Table of maximum shift of a host atom, outward shift of the neighbours and density of states near the Fermi level for point defects in crystals that contain nitrogen

For 13 point defects in crystals that contain nitrogen, the maximum shift of a host atom, outward shift of the neighbours and density of states near the Fermi level were calculated with r2SCAN using VASP 6.6.1. The results are given in the table.

\begin{tabular}{lrrrrr}
\hline
crystal & crystal structure & defect & max. shift of a host atom (Å) & mean outward shift of neighbours (Å) & DOS within 0.4 eV of the Fermi level (states/eV per atom) \\
\hline
ZrTiN & Pmn2\_1 & Ti-on-Zr antisite, cell of 24 atoms & 0.094 & -0.1 & 0.5 \\
ScCu2IN2 & P-6m2 & N vacancy, cell of 23 atoms & 0.527 & 0.4 & 0.5 \\
TiTaWN3 & P3m1 & N vacancy (next to 3 Ta and 3 W), cell of 23 atoms & 0.039 & 0.0 & 0.5 \\
Ta6CN2 & P312 & N vacancy (site 1 of 2), cell of 26 atoms & 0.029 & 0.0 & 0.4 \\
HfTi3N4 & Pm-3m & Ti-on-Hf antisite, cell of 32 atoms & 0.040 & 0.0 & 0.4 \\
TiNbCN & P4/mmm & C vacancy, cell of 31 atoms & 0.071 & 0.1 & 0.4 \\
HfTiVN3 & P3m1 & Hf vacancy, cell of 23 atoms & 0.221 & 0.1 & 0.4 \\
TiTaCN & R3m & C vacancy, cell of 27 atoms & 0.148 & 0.1 & 0.4 \\
HfTi2N3 & P-3m1 & Hf-on-Ti antisite, cell of 24 atoms & 0.053 & 0.0 & 0.3 \\
Zr4HfN5 & I4/m & N vacancy (next to 1 Hf and 5 Zr), cell of 29 atoms & 0.056 & 0.0 & 0.3 \\
ZrNbCN & P3m1 & Zr vacancy, cell of 35 atoms & 0.104 & 0.1 & 0.3 \\
ZrN & NiAs type & N vacancy, cell of 35 atoms & 0.082 & 0.0 & 0.3 \\
NbN & NiAs type & Nb vacancy, cell of 35 atoms & 0.114 & 0.1 & 0.2 \\
\hline
\end{tabular}

For most pairs of crystals in the table, the one with the larger maximum shift of a host atom also has the larger outward shift of the neighbours. One deviation concerns the Ti-on-Zr antisite in ZrTiN and the N vacancy in TiTaWN3: with 0.094 Å against 0.039 Å, the Ti-on-Zr antisite in ZrTiN has the larger maximum shift of a host atom, yet its outward shift of the neighbours, -0.1 Å, is smaller than the 0.0 Å of the N vacancy in TiTaWN3. With 0.527 Å, the maximum shift of a host atom of the N vacancy in ScCu2IN2 is the largest in the set. With 0.029 Å, that of the N vacancy in Ta6CN2 is the smallest.